For 6 single layers, band gap, mean nearest-neighbour distance and electron affinity were calculated with RPBE+D3 in GPAW 26.7.0 and are tabulated below.

```
crystal    band gap (eV)  mean nearest-neighbour distance (Å)  electron affinity (eV)
AlBAs2              1.27                                2.079                     3.8
AlBP2               1.72                                1.981                     3.5
AlBN2               3.29                                1.546                     1.9
SnSe2               0.85                                2.746                     5.1
SbAsTe2Se           0.73                                2.903                     4.1
InTe                1.52                                2.836                     3.9
```

Crystals whose band gap is larger tend to have a smaller electron affinity. One case against the tendency is SnSe2 versus SbAsTe2Se: band gap 0.85 eV against 0.73 eV, but electron affinity 5.1 eV against 4.1 eV, so the electron affinity of SnSe2 is larger. Averaged over the 3 crystals that contain boron, the electron affinity is 3.1 eV. For the rest it is 4.4 eV. With 5.1 eV, SnSe2 tops the table in electron affinity. At the bottom is AlBN2, with 1.9 eV.